The table below lists the elastic constant C33 and elastic constant C44 of 12 crystals that contain hafnium, which I calculated with SevenNet-l3i5 in SevenNet.

| crystal | structure | C33 (GPa) | C44 (GPa) |
|---|---|---|---|
| HfTiMn2O6 | R3 | 202 | 40.3 |
| Zr3HfTi2N6 | P-3m1 | 373 | 151.0 |
| Mg2Hf3O8 | P6_3mc | 134 | 36.2 |
| Hf3CrMo2N6 | P3m1 | 619 | 84.4 |
| HfH2 | I4/mmm | 152 | 41.5 |
| KLaHf2O6 | P4/mmm | 342 | 71.5 |
| BaCaHf2O6 | P4/mmm | 330 | 65.7 |
| Hf4CrN5 | I4/m | 451 | 74.6 |
| HfTi2N3 | P-3m1 | 431 | 152.8 |
| Zr2HfN3 | P-3m1 | 363 | 145.8 |
| LiHfTiBiO6 | R3 | 152 | 35.5 |
| ZrHfIn2Si2 | P-3m1 | 161 | 11.3 |

- Sorting by elastic constant C33 roughly sorts by elastic constant C44 too, since higher elastic constants C33 tend to come with higher elastic constants C44.
- An exception is Hf3CrMo2N6: its elastic constant C33 is higher than that of Zr3HfTi2N6 (619 GPa against 373 GPa), yet its elastic constant C44 is lower (84.4 GPa against 151.0 GPa).
- Averaged over the 5 crystals that contain nitrogen, the elastic constant C33 is 447 GPa. For the rest it is 210 GPa.
- The elastic constant C33 ranges from 134 GPa for Mg2Hf3O8 to 619 GPa for Hf3CrMo2N6.